### Values of Fermi velocities for crystals of two elements

For 14 crystals of two elements, the Fermi velocities were computed with r2SCAN using GPAW 26.7.0, and the results are given in the table. Structural relaxation preceded the calculations and was carried out with LDA. Unlike the other columns, the mean atomic mass is derived from the formula rather than from the calculations.

```
crystal    structure  mean Fermi velocity (×10⁵ m/s)  mean atomic mass (u)
VB         rock salt                           4.461                    31
GaSi           I-4m2                          12.523                    49
GaSi       CsCl type                          15.816                    49
GaSi       rock salt                          14.391                    49
GaSi     zinc blende                           8.215                    49
GaP        NiAs type                           7.527                    50
TiMo            Cmme                           3.198                    72
Ti3Hg     Cu3Au type                           2.449                    86
GeSn       NiAs type                          10.793                    96
InAg2            R3m                          11.107                   110
NiPt          P4/mmm                           4.352                   127
Ag3Au           Cmmm                          12.878                   130
Ag3Hg     Cu3Au type                          14.125                   131
TaRe            Cmmm                           7.512                   184
```

The highest Fermi velocity belongs to GaSi (CsCl type) (15.816 ×10⁵ m/s), the lowest to Ti3Hg (2.449 ×10⁵ m/s). A trend linking the mean atomic mass to the Fermi velocity cannot be discerned among these values. For the 4 crystals that contain silicon, the mean Fermi velocity comes to 12.736 ×10⁵ m/s, whereas the other crystals average 7.840 ×10⁵ m/s.